### Computed substitution energy, change in volume per atom and density of states near the Fermi level for arsenic-doped crystals that contain silicon

Using GPAW 26.7.0 at the PBEsol level, I obtained the substitution energy, change in volume per atom and density of states near the Fermi level of 6 arsenic-doped crystals that contain silicon, as listed below.

| crystal | crystal structure | defect | substitution energy (eV) | change in volume (%) | DOS within 0.4 eV of the Fermi level (states/eV per atom) |
|---|---|---|---|---|---|
| NiSi2 | fluorite | As-doped, cell of 24 atoms | 0.840 | 1.722 | 0.28 |
| Ti4AlSi3 | I4/mmm | As-doped, cell of 32 atoms | 0.351 | 0.628 | 0.63 |
| SiGe2Pb | P-4m2 | As-doped, cell of 32 atoms | 0.222 | 0.487 | 0.17 |
| NbWSiC | Pmm2 | As-doped, cell of 32 atoms | 0.067 | 0.224 | 0.43 |
| Si6GeC | Pm | As-doped, cell of 32 atoms | 0.387 | 0.140 | 0.15 |
| Si4Ge3C | Amm2 | As-doped, cell of 32 atoms | -0.292 | -0.215 | 0.14 |

Crystals with a higher density of states near the Fermi level mostly have a larger change in volume per atom as well. The tendency does not hold for As-doped Ti4AlSi3 and As-doped NiSi2: although the density of states near the Fermi level of As-doped Ti4AlSi3 (0.63 states/eV per atom) is higher than that of As-doped NiSi2 (0.28 states/eV per atom), the change in volume per atom of As-doped Ti4AlSi3 (0.628 %) is smaller than that of As-doped NiSi2 (1.722 %). The density of states near the Fermi level ranges from 0.14 states/eV per atom for As-doped Si4Ge3C up to 0.63 states/eV per atom for As-doped Ti4AlSi3. The defect energies are for neutral defects, with atoms exchanged with the pure elements.